Calculated transverse speed of sound and maximum zone-centre phonon frequency without LO shift are given for 7 crystals that contain indium. The calculations were done with PBEsol in the unnamed code.

| crystal | transverse speed of sound (km/s) | max. phonon at Γ, no LO shift (cm⁻¹) |
|---|---|---|
| GaIn3Te4 (Cmmm) | 1.7 | 129.46 |
| InAuTe2 (R3m) | 1.3 | 171.72 |
| InCu6Sn (P-6m2) | 2.2 | 226.59 |
| Al2GaInSb4 (P3m1) | 2.3 | 315.99 |
| Al3GaIn2Sb6 (P3m1) | 2.2 | 317.20 |
| AlIn3O6 (R3) | 3.4 | 627.06 |
| BeInN (P2_1/c) | 3.0 | 1034.94 |

The transverse speed of sound ranges from 1.3 km/s for InAuTe2 to 3.4 km/s for AlIn3O6. In most cases, a higher transverse speed of sound goes with a higher maximum zone-centre phonon frequency without LO shift. Exceptions may occur. One exception is GaIn3Te4 compared with InAuTe2: GaIn3Te4 has the higher transverse speed of sound of the two (1.7 km/s against 1.3 km/s), yet its maximum zone-centre phonon frequency without LO shift is lower (129.46 cm⁻¹ against 171.72 cm⁻¹).